**Mean nearest-neighbour distance and surface energy in a set of films with (10-10) faces that contain cobalt**

The table below lists mean nearest-neighbour distance and surface energy for 12 films with (10-10) faces that contain cobalt, all calculated with PET-OMat-S in UPET 0.3.1.

| crystal | crystal structure | film | mean nearest-neighbour distance (Å) | surface energy (J/m²) |
|---|---|---|---|---|
| CoCuSn2(10-10) | P-3m1 | 6.9 Å | 2.538 | 0.9 |
| CoPdSn2(10-10) | P-3m1 | 6.8 Å | 2.571 | 0.9 |
| CoAg(10-10) | R-3m | 6.2 Å | 2.524 | 1.0 |
| FeCo2Si6(10-10) | P-3m1 | 6.5 Å | 2.292 | 1.7 |
| Co2NiSi6(10-10) | P-3m1 | 6.5 Å | 2.294 | 1.7 |
| CoPd(10-10) | R-3m | 3.8 Å | 2.462 | 1.7 |
| CoCu(10-10) | NiAs type | 8.5 Å | 2.440 | 1.8 |
| HfGaCo(10-10) | P-62m | 6.0 Å | 2.510 | 2.0 |
| Co(10-10) | P6_3/mmc | 4.3 Å | 2.396 | 2.2 |
| Co3IrRu2(10-10) | P-3m1 | 9.1 Å | 2.484 | 2.4 |
| Co3Mo(10-10) | P6_3/mmc | 8.8 Å | 2.450 | 2.8 |
| CoRe3(10-10) | P6_3/mmc | 9.2 Å | 2.614 | 3.2 |

Comparing surface energy with mean nearest-neighbour distance across the table, I don't see a clear pattern. Of all entries, CoRe3(10-10) shows the largest mean nearest-neighbour distance, 2.614 Å, and FeCo2Si6(10-10) the smallest, 2.292 Å.